Computed defect formation energy and maximum gap near the Fermi level for point defects in crystals that contain tellurium

We calculated the defect formation energy and maximum gap near the Fermi level of 13 point defects in crystals that contain tellurium with r2SCAN, using VASP, and the results are given below.

```
crystal      crystal structure                                                       defect  defect formation energy (eV)  max. gap near the Fermi level (eV)
Mg2Cd3Te5                  R3m                            Mg interstitial, cell of 31 atoms                         1.567                               0.711
Zn2CdTe3                  P3m1                          Zn-on-Cd antisite, cell of 24 atoms                        -0.090                               1.383
Ge4Te3S                     Pm          Ge vacancy (next to 2 S and 2 Te), cell of 31 atoms                        -0.294                               0.563
HgCdTe2                     Cm                   Te vacancy (site 6 of 6), cell of 35 atoms                         1.678                               0.704
ZnCd2HgTe4                P3m1                          Hg-on-Zn antisite, cell of 32 atoms                         0.614                               0.548
Mg2Cd2TeSe3               Pmm2                             O interstitial, cell of 33 atoms                        -1.197                               1.598
ZnCd3Te4                 P-43m                          Cd-on-Zn antisite, cell of 32 atoms                        -0.027                               1.278
ZnCd3Te2Se2               P3m1  Te-on-Se antisite (next to 3 Cd and 1 Zn), cell of 32 atoms                         0.541                               0.562
Zn3Cd2Te2S3                R3m                    S vacancy (site 2 of 3), cell of 29 atoms                         3.327                               0.842
Ba2ZrTe2S2              I4/mmm                            He interstitial, cell of 36 atoms                         0.579                               0.286
Cd2TeSe                  P-4m2                            Te interstitial, cell of 33 atoms                         1.620                               0.813
Zn3Te2Se                  P3m1            Te-on-Se antisite (site 2 of 2), cell of 36 atoms                         0.441                               1.266
Mg2Zn4Te5Se               P3m1                   Te vacancy (site 4 of 5), cell of 35 atoms                         3.504                               1.406
```

No clear relation between maximum gap near the Fermi level and defect formation energy showed up in this table. The defects were neutral, and their energies were for atoms exchanged with the pure elements.